**Table of effective hole mass and band gap: crystals of three elements**

Using VASP, the effective hole mass and band gap of 8 crystals of three elements were calculated with r2SCAN. The results are set out in the table below. All structures had first been relaxed with PBEsol, and the calculations were then done on them. The mean atomic mass is not a result of the calculations. It follows directly from the chemical formula.

| crystal | structure | mean atomic mass (u) | hole mass (mₑ) | band gap (eV) |
|---|---|---|---|---|
| YTaO4 | P2_1 | 55.64 | 1.9 | 3.576 |
| PbTiO3 | I4/m | 60.61 | 1.1 | 2.566 |
| SiPb2Se4 | P2_1/c | 108.34 | 0.5 | 1.831 |
| Ga3In2P5 | R3m | 59.37 | 0.3 | 1.226 |
| Si4Ge5Sn | Cm | 59.42 | 0.1 | 0.528 |
| Ga5SbAs4 | I-4m2 | 77.01 | 0.1 | 0.583 |
| ZnSiO3 | Pnma | 28.29 | 2.1 | 4.550 |
| Cr2WSi6 | C222 | 50.70 | 0.8 | 0.388 |

On the whole, the band gap is larger where the effective hole mass is larger, though the tendency is not without exceptions. Not every pair fits, however. For Cr2WSi6 and Ga3In2P5 the effective hole mass is 0.8 mₑ and 0.3 mₑ, and the band gap is 0.388 eV and 1.226 eV, so the larger effective hole mass here goes with the smaller band gap. The mean effective hole mass is 1.7 mₑ for the 3 crystals that contain oxygen and 0.4 mₑ for the rest of the table.